Below are the calculated surface energy, band gap, ionisation energy and electron affinity of 17 films with (100) faces. All values come from PBEsol calculations in GPAW 26.7.0.

```
crystal,crystal structure,film,surface energy (J/m²),band gap (eV),ionisation energy (eV),electron affinity (eV)
AlIn2Cu3O6(100),C2/m,21.1 Å,1.800,0.189,5.710,5.5
NbNO(100),I4_1md,5.9 Å,0.875,1.204,6.267,5.1
MgZn2O3(100),Cmc2_1,14.6 Å,1.095,1.728,6.412,4.7
NbSi2BiO8(100),I-4m2,6.8 Å,0.510,2.168,6.638,4.5
CdPbSe2(100),Pmn2_1,6.1 Å,0.576,0.732,4.955,4.2
Cd2TeSe(100),Pmn2_1,8.9 Å,0.285,1.391,5.480,4.1
AlGa4Bi5(100),Imm2,9.0 Å,0.423,0.195,4.147,4.0
TaAlO4(100),C2/m,11.6 Å,1.534,3.909,7.707,3.8
Al2GaAs3(100),I-4m2,4.0 Å,0.640,1.741,5.534,3.8
Al3In2AsP4(100),Imm2,4.0 Å,0.678,1.999,5.751,3.8
ZrTiO4(100),Pmn2_1,7.8 Å,0.490,3.840,7.391,3.6
MgPbO2(100),P4/nmm,6.0 Å,0.765,1.565,4.708,3.1
MgSiO3(100),Pnma,7.4 Å,1.594,3.386,6.450,3.1
TeO2(100),P4_32_12,9.6 Å,0.471,2.660,5.702,3.0
RbGeCl3(100),P2_1/m,5.5 Å,0.100,3.855,6.322,2.5
Na5Br2Cl3(100),C2/m,13.6 Å,0.217,4.438,6.439,2.0
K2HgO2(100),I4/mmm,3.9 Å,0.268,1.913,2.799,0.9
```

The largest electron affinity belongs to AlIn2Cu3O6(100) (5.5 eV). The smallest belongs to K2HgO2(100) (0.9 eV). In general, the electron affinity is smaller where the band gap is larger. TaAlO4(100) does not follow this tendency: its band gap is larger than that of K2HgO2(100) (3.909 eV compared with 1.913 eV), yet its electron affinity is larger (3.8 eV compared with 0.9 eV). The comparison of NbSi2BiO8(100) with MgPbO2(100) likewise departs from the trend: with a larger band gap of 2.168 eV against 1.565 eV, NbSi2BiO8(100) still has a larger electron affinity, 4.5 eV compared with 3.1 eV.